Calculated maximum zone-centre phonon frequency without LO shift, formation energy and mean nearest-neighbour distance of crystals that contain silver

Calculated with PET-MAD-S 1.6+D3(BJ) in UPET, the maximum zone-centre phonon frequency without LO shift, formation energy and mean nearest-neighbour distance of 12 crystals that contain silver are collected in the table below.

```json
[
  {"crystal": "AgC2N3", "structure": "Cmcm", "max. phonon at Γ, no LO shift (cm⁻¹)": 2329.7, "formation energy (eV/atom)": 0.3304, "mean nearest-neighbour distance (Å)": 1.34},
  {"crystal": "Mg2AgSb", "structure": "Heusler", "max. phonon at Γ, no LO shift (cm⁻¹)": 206.8, "formation energy (eV/atom)": -0.1480, "mean nearest-neighbour distance (Å)": 2.98},
  {"crystal": "CdAg2GeTe4", "structure": "I-42m", "max. phonon at Γ, no LO shift (cm⁻¹)": 220.5, "formation energy (eV/atom)": -0.1835, "mean nearest-neighbour distance (Å)": 2.68},
  {"crystal": "CdAg2SiTe4", "structure": "I-42m", "max. phonon at Γ, no LO shift (cm⁻¹)": 345.3, "formation energy (eV/atom)": -0.1942, "mean nearest-neighbour distance (Å)": 2.63},
  {"crystal": "CdAg2SnTe4", "structure": "I-42m", "max. phonon at Γ, no LO shift (cm⁻¹)": 177.7, "formation energy (eV/atom)": -0.2419, "mean nearest-neighbour distance (Å)": 2.78},
  {"crystal": "In2Ag2Te3Se", "structure": "C2", "max. phonon at Γ, no LO shift (cm⁻¹)": 193.8, "formation energy (eV/atom)": -0.3766, "mean nearest-neighbour distance (Å)": 2.68},
  {"crystal": "Ag5I4F", "structure": "I4/mmm", "max. phonon at Γ, no LO shift (cm⁻¹)": 199.3, "formation energy (eV/atom)": -0.4964, "mean nearest-neighbour distance (Å)": 2.65},
  {"crystal": "Ag5Br4F", "structure": "I4/mmm", "max. phonon at Γ, no LO shift (cm⁻¹)": 227.0, "formation energy (eV/atom)": -0.6195, "mean nearest-neighbour distance (Å)": 2.56},
  {"crystal": "Al2Ag2TeSe3", "structure": "C2", "max. phonon at Γ, no LO shift (cm⁻¹)": 353.0, "formation energy (eV/atom)": -0.6338, "mean nearest-neighbour distance (Å)": 2.48},
  {"crystal": "KAgTe", "structure": "P4/nmm", "max. phonon at Γ, no LO shift (cm⁻¹)": 139.8, "formation energy (eV/atom)": -0.7610, "mean nearest-neighbour distance (Å)": 3.10},
  {"crystal": "AgBiCl4", "structure": "C2/m", "max. phonon at Γ, no LO shift (cm⁻¹)": 245.3, "formation energy (eV/atom)": -0.9989, "mean nearest-neighbour distance (Å)": 2.72},
  {"crystal": "CuAgF4", "structure": "P2_1/c", "max. phonon at Γ, no LO shift (cm⁻¹)": 608.5, "formation energy (eV/atom)": -1.5195, "mean nearest-neighbour distance (Å)": 1.86}
]
```

Of all entries, AgC2N3 has the highest formation energy at 0.3304 eV/atom, while CuAgF4 has the lowest at −1.5195 eV/atom. Across these crystals, formation energy shows no clear dependence on mean nearest-neighbour distance. The series CdAg2SiTe4 −0.1942 eV/atom, CdAg2GeTe4 −0.1835 eV/atom, CdAg2SnTe4 −0.2419 eV/atom replaces one element by the next one down its group. Formation energy goes up at some steps and down at others.